Calculated mean nearest-neighbour distance and density for 14 crystals with the cubic Laves structure. Method: MACE-MPA-0. Code: MACE. Mean atomic mass is not a calculated result. It follows from the formula.

| crystal | mean nearest-neighbour distance (Å) | density (g/cm³) | mean atomic mass (u) |
|---|---|---|---|
| LuNi2 | 2.6483 | 10.93 | 97 |
| TiMo2 | 2.7558 | 7.96 | 80 |
| TiZn2 | 2.6653 | 6.55 | 60 |
| ZrCr2 | 2.6807 | 7.04 | 65 |
| ZrNi2 | 2.5985 | 8.26 | 70 |
| TiTa2 | 2.8899 | 11.79 | 137 |
| NbCr2 | 2.6041 | 7.74 | 66 |
| ZrZn2 | 2.7564 | 7.36 | 74 |
| Hf2Ta | 2.9497 | 14.55 | 179 |
| HfZn2 | 2.7418 | 10.42 | 103 |
| KBi2 | 3.5882 | 6.87 | 152 |
| NbCo2 | 2.5203 | 9.14 | 70 |
| MgRu2 | 2.7203 | 7.81 | 75 |
| CaNi2 | 2.6868 | 5.64 | 52 |

Mean nearest-neighbour distance and mean atomic mass tend to rise together here. There are exceptions. Not all pairs follow. For CaNi2, mean nearest-neighbour distance is 2.6868 Å and mean atomic mass is 52 u. For ZrNi2, mean nearest-neighbour distance is 2.5985 Å and mean atomic mass is 70 u. So the larger mean nearest-neighbour distance comes with the lower mean atomic mass here.